Crystals of space group P4/mmm: density of states near the Fermi level and Fermi velocity

Using r2SCAN in VASP, we calculated the density of states near the Fermi level and Fermi velocity of 7 crystals of space group P4/mmm, and the results are listed below. Before these calculations, the crystal structures were relaxed with PBE. The mean atomic mass is not a calculated result. It follows directly from the formula.

```
crystal  DOS within 0.2 eV of the Fermi level (states/eV per atom)  mean Fermi velocity (×10⁵ m/s)  mean atomic mass (u)
Al2Ir                                                          0.3                             9.7                  82.1
Ga2Co                                                          0.4                             5.9                  66.1
CoCu3                                                          0.4                             5.9                  62.4
HfSiCN                                                         0.3                             8.7                  58.1
Mn3Co                                                          1.1                             2.8                  55.9
CoRuSi2                                                        0.4                             4.1                  54.0
MnAl2Ni                                                        0.5                             4.7                  41.9
```

The table spans Fermi velocity values from 2.8 ×10⁵ m/s for Mn3Co up to 9.7 ×10⁵ m/s for Al2Ir. A higher density of states near the Fermi level mostly comes with a lower Fermi velocity in this table, though not in every case. Counterexample: MnAl2Ni, density of states near the Fermi level 0.5 states/eV per atom, Fermi velocity 4.7 ×10⁵ m/s, against CoRuSi2, density of states near the Fermi level 0.4 states/eV per atom, Fermi velocity 4.1 ×10⁵ m/s. The density of states near the Fermi level is higher for MnAl2Ni, the Fermi velocity higher. A mean Fermi velocity of 4.7 ×10⁵ m/s applies to the 4 crystals that contain cobalt, against 7.7 ×10⁵ m/s for all other entries.